## Computed elastic constant C11, minimum optical phonon frequency, density and elastic constant C33 for crystals that contain carbon

The elastic constant C11, minimum optical phonon frequency, density and elastic constant C33 of 20 crystals that contain carbon fill the table below. None of these numbers is measured. UPET computes them all with PET-OMAD-S.

| crystal | structure | C11 (GPa) | min. optical phonon at Γ (cm⁻¹) | density (g/cm³) | C33 (GPa) |
|---|---|---|---|---|---|
| VMoC2 | P-3m1 | 549 | 204.83 | 7.387 | 715.56 |
| TiTaCN | P3m1 | 459 | 162.42 | 10.032 | 583.02 |
| Ta3C2 | R3m | 416 | 76.15 | 14.958 | 450.46 |
| Nb4CN3 | R-3m | 442 | 108.34 | 8.258 | 437.85 |
| NbWSi2C4 | P3m1 | 332 | 80.14 | 6.700 | 425.53 |
| Ta2Nb2C3 | R3m | 420 | 67.49 | 11.383 | 407.22 |
| AlWCN | P3m1 | 311 | 109.67 | 8.392 | 403.57 |
| VWCO | P3m1 | 227 | 66.35 | 9.550 | 402.31 |
| Zr5C2N3 | R-3m | 417 | 104.64 | 7.129 | 386.95 |
| MgCN2 | R-3m | 146 | 241.17 | 2.463 | 371.22 |
| Si3Pb2C5 | R3m | 289 | 43.09 | 7.012 | 347.35 |
| TiNb3Si2C6 | P3m1 | 299 | 54.09 | 4.985 | 339.92 |
| Ti3Al2W3C4 | P3m1 | 361 | 54.69 | 9.182 | 334.38 |
| Sc2AlC2 | I4/mmm | 241 | 186.48 | 3.461 | 324.90 |
| Ti5NbAl2C4 | P3m1 | 317 | 72.18 | 4.791 | 272.30 |
| Si5C | I-4m2 | 195 | 131.83 | 2.581 | 187.15 |
| Si6SnC | R3m | 177 | 103.08 | 3.339 | 164.15 |
| GeSn4C5 | R3m | 132 | 15.89 | 6.490 | 142.17 |
| KTi2PC | P4mm | 109 | 80.70 | 2.745 | 58.73 |
| Pb4CCl4 | I4/mmm | 62 | −118.68 | 7.443 | 54.39 |

The elastic constant C11 ranges from 62 GPa for Pb4CCl4 up to 549 GPa for VMoC2. Crystals with a higher elastic constant C33 mostly have a higher elastic constant C11 as well. The trend does not hold for VWCO and Ti3Al2W3C4. The elastic constant C33 of VWCO (402.31 GPa) exceeds that of Ti3Al2W3C4 (334.38 GPa), while the elastic constant C11 of VWCO (227 GPa) is lower than the 361 GPa of Ti3Al2W3C4. Compare MgCN2 with Ti5NbAl2C4 and the rule fails again. The elastic constant C33 is higher for MgCN2, 371.22 GPa rather than 272.30 GPa. The elastic constant C11, however, is lower for MgCN2: 146 GPa, where Ti5NbAl2C4 has 317 GPa.

Negative numbers in the phonon column do not describe real vibrations. They represent imaginary frequencies, which reveal that the structure is unstable in this form.